The data set covers 10 point defects in crystals that contain magnesium. Their gap between filled and empty levels and defect formation energy are computed values, from PBE calculations run in ABINIT.

```
crystal      crystal structure                                               defect  gap between filled and empty levels (eV)  defect formation energy (eV)
MgZn3Cd2O6                P3m1                    Zn interstitial, cell of 37 atoms                                       0.0                           1.7
MgZnSn2O6                   R3           Sn vacancy (site 2 of 2), cell of 39 atoms                                       0.0                           9.6
Mg2Zn3Te4Se                R3m          Mg vacancy (next to 4 Te), cell of 29 atoms                                       0.0                           3.3
Mg2ZnCdO4                   Cm            O vacancy (site 6 of 8), cell of 31 atoms                                       0.3                           4.7
Mg4SnPbO8                F-43m  O vacancy (next to 3 Mg and 1 Pb), cell of 27 atoms                                       0.9                           1.8
MgZnO2                    C2/m  O vacancy (next to 3 Mg and 3 Zn), cell of 31 atoms                                       2.1                           4.8
Mg2SiGeO6                   R3    Ge-on-Mg antisite (site 1 of 2), cell of 40 atoms                                       2.6                           5.2
MgO                  rock salt                     O interstitial, cell of 55 atoms                                       4.0                           8.0
MgBeO2                    P3m1                  Be-on-Mg antisite, cell of 36 atoms                                       4.5                          −0.6
MgH4Cl2O2                 C2/m                          O vacancy, cell of 35 atoms                                       5.4                           3.5
```

The highest defect formation energy in the table belongs to the Sn vacancy in MgZnSn2O6 (9.6 eV), and the lowest to the Be-on-Mg antisite in MgBeO2 (−0.6 eV). No consistent link between defect formation energy and gap between filled and empty levels is apparent in these data.